## Computed density and mean nearest-neighbour distance of crystals of space group Pmmm

For 13 crystals of space group Pmmm I ran SevenNet-l3i5 calculations in SevenNet. The table gives the resulting density and mean nearest-neighbour distance. The mean atomic mass follows from the formula alone.

```
crystal      mean atomic mass (u)  density (g/cm³)  mean nearest-neighbour distance (Å)
Pb2TeSe                       155              7.9                                3.150
TiNbGa2                        70              7.2                                2.758
Al4CuIrRu2                     71              8.8                                2.584
Al6NiRh3Ir2                    76              9.4                                2.577
NiCu3                          62              9.0                                2.515
Co3Pd3Si2                      69              9.0                                2.504
KNaNbBiO6                      46              5.4                                2.196
KNaTaNbO6                      43              5.5                                2.171
Zr3SiO8                        36              5.7                                2.070
ZrTiO4                         34              4.6                                2.027
HfTiO4                         48              6.8                                2.017
NbVO4                          35              4.9                                2.001
HfV3O8                         38              5.8                                1.956
```

The density ranges from 4.6 g/cm³ for ZrTiO4 to 9.4 g/cm³ for Al6NiRh3Ir2. Crystals with a higher mean atomic mass mostly have a higher density too. One exception: Pb2TeSe has a higher mean atomic mass than NiCu3, 155 u against 62 u, but its density is lower, 7.9 g/cm³ against 9.0 g/cm³. I note that Pb2TeSe has the heavier atoms and still the lower density. The reason is the space per atom, 32.762 Å³ for Pb2TeSe compared with 11.452 Å³ for NiCu3.